### Calculated longitudinal speed of sound and band gap for crystals of space group C222_1

This entry collects the longitudinal speed of sound and band gap of 16 crystals of space group C222_1. All values come from PBEsol calculations run in the unnamed plane-wave code. PBEsol typically underestimates band gaps compared with measurement.

```
crystal     longitudinal speed of sound (km/s)  band gap (eV)
SnSiO4                                     3.0            3.0
NaLiGa2Se4                                 3.1            1.9
NaLiAl2Se4                                 3.4            2.5
AlIn2Sb3                                   3.8            0.2
GaPO4                                      3.9            4.6
AlGa2Sb3                                   4.3            0.4
AlGaInSb2P                                 4.5            0.2
AlGa2Sb2As                                 4.5            0.4
AlPO4                                      4.7            5.5
NaLiAl2S4                                  5.0            3.4
Ga2CuPSeS                                  5.3            0.3
AlB2Sb3                                    5.3            0.3
AlGa2AsP2                                  6.0            1.4
AlGa2AsN2                                  6.5            0.9
SiCO4                                      7.0            6.5
NaLiAl2O4                                  7.3            4.1
```

No consistent pattern links the longitudinal speed of sound to the band gap among these crystals.